### Defect formation energy, maximum shift of a host atom and gap between filled and empty levels of point defects in crystals that contain tellurium

Below are defect formation energy, maximum shift of a host atom and gap between filled and empty levels of 11 point defects in crystals that contain tellurium. They come from PBE+D3(BJ) calculations run in VASP.

```
crystal     crystal structure                                                                defect  defect formation energy (eV)  max. shift of a host atom (Å)  gap between filled and empty levels (eV)
WTeSe                   P-6m2                                   Se-on-Te antisite, cell of 24 atoms                          -0.8                           0.04                                      0.77
WMoTe2S2                P-6m2                                    Mo-on-W antisite, cell of 24 atoms                          -0.2                           0.01                                      0.00
Sb4Te3Se3                  P1                     Te-on-Se antisite (site 2 of 3), cell of 30 atoms                           0.2                           0.08                                      0.00
BiTeI                    P3m1                                    I-on-Te antisite, cell of 27 atoms                           0.2                           0.12                                      0.00
In4TeSe2S                P3m1                     Te-on-Se antisite (site 1 of 2), cell of 32 atoms                           0.5                           0.07                                      0.30
LaGaTe3                  P3m1                                     Te interstitial, cell of 36 atoms                           0.7                           1.91                                      0.37
PbBi4Te7                P-3m1                     Te-on-Bi antisite (site 2 of 2), cell of 36 atoms                           1.3                           0.07                                      0.00
Sb2Te3                   R-3m  Sb vacancy, +2% biaxial strain in the (0001) plane, cell of 34 atoms                           1.4                           0.15                                      0.00
BiSb3Te4S2                R3m                            S vacancy (next to 3 Sb), cell of 29 atoms                           1.7                           0.11                                      0.04
Sc2Te3                   R-3m                            Te vacancy (3-fold site), cell of 34 atoms                           3.1                           0.21                                      0.00
Mo2TeSeS2                P3m1                     Te-on-Mo antisite (next to 6 S), cell of 24 atoms                           5.1                           0.14                                      0.00
```

The Te-on-Mo antisite in Mo2TeSeS2 has the highest defect formation energy in the table, at 5.1 eV. The Se-on-Te antisite in WTeSe has the lowest, at -0.8 eV. On the whole, the defect formation energy follows the maximum shift of a host atom upward. One exception involves the I-on-Te antisite in BiTeI and the Te-on-Bi antisite in PbBi4Te7. Of the two, the I-on-Te antisite in BiTeI has the larger maximum shift of a host atom, 0.12 Å to 0.07 Å. Its defect formation energy, at 0.2 eV, is lower than the 1.3 eV of the Te-on-Bi antisite in PbBi4Te7. Defects here are neutral. Atoms added or removed are exchanged with the pure elements.